### Films that contain selenium: ionisation energy, electron affinity and minimum direct gap

For 6 films that contain selenium I computed the ionisation energy, electron affinity and minimum direct gap with LDA in SIESTA, and the results are collected in the table below. The crystal structures were relaxed beforehand with HSE06.

```
crystal	crystal structure	film	ionisation energy (eV)	electron affinity (eV)	minimum direct gap (eV)
Mg2CdSe3(010)	Cc	19.0 Å	6.3	4.3	2.003
SnPb4TeSe4(010)	R3m	4.3 Å	4.8	3.5	1.284
CdSn4Se5(100)	I4/m	9.3 Å	4.6	4.1	0.839
ZnInAsSe(11-20)	R3m	8.3 Å	5.4	4.1	1.326
Zn2Cd2SeS3(11-20)	R3m	8.0 Å	6.0	4.1	1.913
MgSnPbSe3(11-20)	P3m1	8.3 Å	4.9	3.6	1.550
```

Looking at the minimum direct gap, the extremes are Mg2CdSe3(010) at 2.003 eV and CdSn4Se5(100) at 0.839 eV. As a rough rule in this table, the ionisation energy is higher for crystals whose minimum direct gap is larger, although not every pair follows it. The trend breaks for MgSnPbSe3(11-20) relative to ZnInAsSe(11-20), where a larger minimum direct gap (1.550 eV rather than 1.326 eV) comes with an ionisation energy that is lower, namely 4.9 eV rather than 5.4 eV.